Table of minimum direct gaps for crystals that contain aluminium

The following table holds calculated values. It gives the minimum direct gaps for 8 crystals that contain aluminium. The calculations used SCAN in VASP 6.6.1. All structures had already been relaxed with HSE06. This is a different method from the one used for the values. The formula of each crystal gives its mean atomic mass. No calculation is involved in that value.

| crystal | structure | minimum direct gap (eV) | mean atomic mass (u) |
|---|---|---|---|
| AlAgS2 | I-42d | 2.46 | 50 |
| ScAlIn2O6 | C2/m | 2.17 | 40 |
| ScAlGa2O6 | C2/m | 2.41 | 31 |
| BaZrAl2O6 | R32 | 3.61 | 38 |
| AlGa3Ag4S8 | C2 | 1.67 | 58 |
| Y2ScAlO6 | C2/m | 4.85 | 35 |
| La2AlInO6 | R-3 | 5.07 | 52 |
| AlCu2BS4 | I-4 | 2.17 | 37 |

Sorting these crystals by minimum direct gap gives no clear pattern in the mean atomic mass.